The table gives calculated values for 11 crystals that contain lead. It shows the Poisson's ratio, elastic constant C11 and Grüneisen parameter. We used PBEsol in VASP for all of them.

```
crystal    structure  Poisson's ratio  C11 (GPa)  Grüneisen parameter at 300 K
YCu2Pb       Heusler            0.342     110.96                         2.087
CdPb2Se3       P-3m1            0.323      88.67                         2.118
PbIF          P4/nmm            0.251      60.41                         0.726
Pt3Pb     Cu3Au type            0.384     255.23                         3.147
Sr3PbO         Pm-3m            0.180      92.09                         1.530
MgPbSe2         R-3m            0.279      93.65                         1.866
CdPbSe2         R-3m            0.325      93.92                         2.131
Ti3PbB         Pm-3m            0.242     282.48                         1.450
CdPb2S3        P-3m1            0.326      98.96                         2.188
LuPd2Pb      Heusler            0.389     132.37                         2.770
Sc3PbC         Pm-3m            0.188     229.83                         1.365
```

Crystals with a higher Poisson's ratio mostly have a larger Grüneisen parameter as well. This is a trend, not a strict rule. An exception is PbIF. Its Poisson's ratio is higher than that of Sr3PbO, at 0.251 against 0.180. Its Grüneisen parameter is smaller, though, at 0.726 against 1.530. LuPd2Pb has the highest Poisson's ratio in the table, at 0.389. Sr3PbO has the lowest Poisson's ratio, at 0.180.